### Computed values of electron affinity and minimum direct gap for films that contain tellurium

Calculations with PW91 in GPAW yield the electron affinity and minimum direct gap of 6 films that contain tellurium, which the table collects. Before these calculations, the structures were relaxed with r2SCAN.

```
crystal            crystal structure                    film  electron affinity (eV)  minimum direct gap (eV)
Tl2CdGeTe4(100)                I-42m                  12.5 Å                   4.363                    0.834
ZrGeTe4(110)                  Cmc2_1                  11.6 Å                   4.120                    0.491
BaTeS2(100)                  P-42_1m                  14.4 Å                   4.065                    1.232
ZnBeHgTe3(010)                    Cm                   4.3 Å                   3.443                    1.945
Mg2TeSe(11-20)                     –  8 Å, Te at the surface                   3.450                    2.707
GeSn2Te2Se(11-20)               P3m1                   8.5 Å                   4.009                    0.927
```

As a tendency, the minimum direct gap is smaller in those crystals whose electron affinity is larger. Tl2CdGeTe4(100) and ZrGeTe4(110) depart from this pattern. The electron affinity is larger for Tl2CdGeTe4(100) (4.363 eV) than for ZrGeTe4(110) (4.120 eV), yet the minimum direct gap of Tl2CdGeTe4(100), at 0.834 eV, is larger than the 0.491 eV found for ZrGeTe4(110).

Averaged over the 3 crystals that contain germanium, the electron affinity is 4.164 eV. Over the remaining crystals it is 3.653 eV. Of the crystals in the table, Tl2CdGeTe4(100) has the largest electron affinity, 4.363 eV, and ZnBeHgTe3(010) the smallest electron affinity, 3.443 eV.